### Crystals that contain tin: calculated formation energy and volume per atom

For 8 crystals that contain tin, the formation energy and volume per atom were calculated with PET-OMAD-S using UPET, and the results are collected in the table below. The mean atomic mass column is taken from the formula rather than from the calculations.

| crystal | structure | mean atomic mass (u) | formation energy (eV/atom) | volume per atom (Å³) |
|---|---|---|---|---|
| CuSn | NiAs type | 91 | -0.064 | 18.246 |
| Si2Sn | P6/mmm | 58 | 0.321 | 19.450 |
| MgSnS2 | P4/mmm | 52 | -0.878 | 20.894 |
| Si4GeSn | P3m1 | 51 | 0.088 | 22.621 |
| IrSn4 | Ccce | 133 | -0.242 | 22.701 |
| K2SnCl6 | Fm-3m | 46 | -1.509 | 27.357 |
| SnPb2Se3 | Cmmm | 128 | -0.499 | 27.771 |
| SiSn2 | Imm2 | 89 | 0.108 | 29.284 |

No clear trend links the formation energy to the volume per atom across this set. SiSn2 tops the table for volume per atom with 29.284 Å³, while CuSn comes last with 18.246 Å³.